This table gives calculated values of the electron affinity, mean nearest-neighbour distance and band gap for 11 films that contain selenium, with every calculation done in GPAW 26.7.0 at the r2SCAN level.

```
crystal         crystal structure    film  electron affinity (eV)  mean nearest-neighbour distance (Å)  band gap (eV)
TlCuSe2(110)                I-42d   4.1 Å                   4.591                                2.404            0.4
InCuSe2(110)                I-42d   6.1 Å                   4.387                                2.417            0.9
InAgSe2(11-20)               P3m1   6.4 Å                   4.496                                2.551            1.0
PbSe(001)               rock salt  12.5 Å                   3.269                                2.852            1.3
HgSe(110)             zinc blende   4.3 Å                   4.158                                2.595            1.4
SrMgSe2(110)               P4/mmm  14.8 Å                   3.030                                2.836            1.6
Cd3Se2S(100)                I-4m2   4.3 Å                   3.697                                2.520            2.3
BaSe(001)               rock salt  10.0 Å                   2.055                                3.286            2.3
ZnSe(10-10)              wurtzite   7.0 Å                   3.541                                2.370            2.4
MgSe(001)               rock salt  10.9 Å                   2.913                                2.678            2.7
LiGaSe2(110)                I-42d   8.3 Å                   3.472                                2.394            2.8
```

The band gap and the electron affinity appear to be inversely linked, since a larger band gap generally comes with a smaller electron affinity in this set. One exception can be seen when comparing LiGaSe2(110) with BaSe(001). Although LiGaSe2(110) has the larger band gap (2.8 eV against 2.3 eV), its electron affinity of 3.472 eV is larger than that of BaSe(001), which is 2.055 eV. Of all the crystals in the table, LiGaSe2(110) has the largest band gap at 2.8 eV, while TlCuSe2(110) has the smallest band gap at 0.4 eV.